### Results for crystals that contain oxygen: band gaps

This page collects calculated band gaps for 21 crystals that contain oxygen. The calculations used PBE as implemented in Quantum ESPRESSO. Before these calculations, all structures had been relaxed with r2SCAN. The column for mean atomic mass is taken from the formula of each crystal rather than calculated.

```
crystal,structure,mean atomic mass (u),band gap (eV)
NaNO2,Imm2,17.25,2.40
HfO2,P2_1/c,70.16,4.20
ZrHfO4,P4/nbm,55.62,3.91
WMoPb2O8,I-4,68.52,2.88
ZnCdCu2O4,Pm,46.11,0.00
HfTi2SiO8,Pm,35.86,1.78
TaWO4,P-42_1m,71.46,0.00
ScNbPb2O6,P4/mmm,64.83,1.49
VPb2Se2ClO8,P2_1,56.19,1.38
HfGeO4,P-6m2,52.52,4.42
SbO2,C2/c,51.25,2.35
WO3,P4/nmm,57.96,0.65
Sr2PbO3,Immm,71.74,0.00
KHf2AlO6,P4/mmm,51.91,0.16
HfTi2WO8,Cm,48.84,0.00
ScTaSn2O6,Fm-3m,55.93,1.89
HfTi3O8,Pm,37.51,2.94
BaNb2PbO6,I4/mmm,62.63,0.00
SiO2,Pccn,20.03,5.75
NbRuO4,Cmmm,43.00,0.00
Ba3HfSn2O9,P-3m1,64.79,2.55
```

The band gap varies without a clear pattern when the crystals are ordered by mean atomic mass. Averaged over the 3 crystals that contain niobium, the band gap is 0.50 eV. For the rest it is 2.07 eV. Close in mean atomic mass (70.16 u against 71.46 u), HfO2 and TaWO4 still differ clearly in band gap (4.20 eV against 0.00 eV). Band gaps from PBE typically underestimate the measured ones.